# Volume per atom and Debye temperature of crystals that contain germanium

The table below lists the volume per atom and Debye temperature of 19 crystals that contain germanium, all calculated with MACE-MPA-0+D3(BJ) in MACE.

```
crystal,structure,volume per atom (Å³),elastic Debye temperature (K)
SiGeO4,I-4,15.42,368.48
ZrHfSiGeO8,I-4m2,11.45,563.95
HfGeO4,Pc,10.52,485.77
Hf2GeSnO8,Pm,11.22,346.71
HfGeO4,P2_1/m,11.23,346.20
Hg2GeSnAsP3,P1,24.27,193.72
ZrGeO4,P4/nbm,10.57,537.54
Ti2SiGeN4O2,P1,14.69,429.29
SiGeSn2O8,P2_1,10.44,664.33
Zn2GePb2O8,C2/m,13.40,290.91
Ti4Ni4SiGe3,P-43m,14.42,457.30
GeC3O8,C2,9.16,704.48
In8SiGeO16,P-1,13.38,372.99
SiGeSn2O8,Pmmm,10.49,661.04
HfGeSn2O8,P2/m,11.71,532.73
SiGe2SnO8,Imm2,9.82,712.07
ZnCdGeO4,Pmma,11.99,433.25
GeO2,rutile,9.56,732.33
HfGe5N4O6,Cm,11.46,489.51
```

The Debye temperature ranges from 193.72 K for Hg2GeSnAsP3 to 732.33 K for GeO2. As a rule, though not always, a crystal with a higher Debye temperature has a smaller volume per atom. An exception is found in Ti4Ni4SiGe3 and HfGeO4 (P2_1/m), where the crystal with the higher Debye temperature, Ti4Ni4SiGe3 (457.30 K against 346.20 K), has the larger volume per atom, 14.42 Å³ against 11.23 Å³.